In this experiment 7 crystals that contain indium were calculated with LDA in VASP, and their formation energy and Debye temperature are set out below.

```
crystal              formation energy (eV/atom)  elastic Debye temperature (K)
AlInO3 (R3c)                              −2.67                          636.4
Sc3InN4 (Pm-3m)                           −1.69                          753.1
YScIn2N4 (P2/m)                           −1.09                          549.7
Ga3InSbP3 (R3m)                           −0.23                          336.6
AlGaIn2SbAs3 (Pmm2)                       −0.23                          272.5
AgInTe2 (I-42d)                           −0.21                          167.6
In3AsP2 (P6_3mc)                          −0.20                          277.3
```

Sorting the table by Debye temperature shows the formation energy decreasing for the most part. An exception is Sc3InN4: its Debye temperature is higher than that of AlInO3 (753.1 K against 636.4 K), yet its formation energy is higher (−1.69 eV/atom against −2.67 eV/atom). The formation energy ranges from −2.67 eV/atom for AlInO3 to −0.20 eV/atom for In3AsP2.